## Density of states near the Fermi level and change in volume per atom across point defects in crystals that contain palladium

We calculated the density of states near the Fermi level and change in volume per atom of 7 point defects in crystals that contain palladium. The method was r2SCAN, and the runs were done in VASP.

| crystal | crystal structure | defect | DOS within 0.4 eV of the Fermi level (states/eV per atom) | change in volume (%) |
|---|---|---|---|---|
| Pd2Pt2Si3Ge | Pm | 25% Au | 0.29 | 1.7 |
| PdTeSe | P3m1 | S-doped, cell of 27 atoms | 0.40 | −0.7 |
| SrPd2As2 | I4/mmm | 25% Ag | 0.34 | 2.3 |
| Pd4Se3S5 | R3 | 10% I | 0.56 | 2.8 |
| CuPd2Sn | P4/mmm | 25% Pb | 0.38 | 1.5 |
| AgAuPd4Sn4 | Pm | 25% Sb | 0.30 | 0.8 |
| Pd4S | P-42_1c | Se-doped, cell of 40 atoms | 0.56 | 0.8 |

Put the density of states near the Fermi level next to the change in volume per atom. No clear pattern shows up in this set.